The table lists the formation energy, density and volume per atom of 8 crystals that contain molybdenum, calculated with PBEsol in Quantum ESPRESSO. Unlike the other columns, the mean atomic mass is determined by the composition alone and does not come from the calculations.

| crystal | structure | formation energy (eV/atom) | density (g/cm³) | mean atomic mass (u) | volume per atom (Å³) |
|---|---|---|---|---|---|
| MoC2 | P6_222 | 1.1288 | 7.8 | 40 | 8.54 |
| RuMo | P-3m1 | 0.1199 | 11.4 | 99 | 14.38 |
| W3Mo | Pm-3n | 0.1056 | 17.0 | 162 | 15.83 |
| PtMoSi | half-Heusler | 0.0496 | 10.5 | 106 | 16.77 |
| NbMo | CsCl type | −0.1293 | 9.6 | 94 | 16.26 |
| Mo3N2 | R3m | −0.3677 | 9.6 | 63 | 10.96 |
| Zr5MoN6 | P-6m2 | −1.6215 | 7.7 | 53 | 11.43 |
| VMoO5 | I4mm | −2.0553 | 3.3 | 32 | 16.25 |

- The mean atomic mass and the density largely increase together: the higher the density, the higher the mean atomic mass in most cases.
- Against this tendency, the mean atomic mass of MoC2 (40 u) is lower than that of Zr5MoN6 (53 u), even though the density of MoC2 (7.8 g/cm³) is higher than that of Zr5MoN6 (7.7 g/cm³).
- The density ranges from 3.3 g/cm³ for VMoO5 to 17.0 g/cm³ for W3Mo.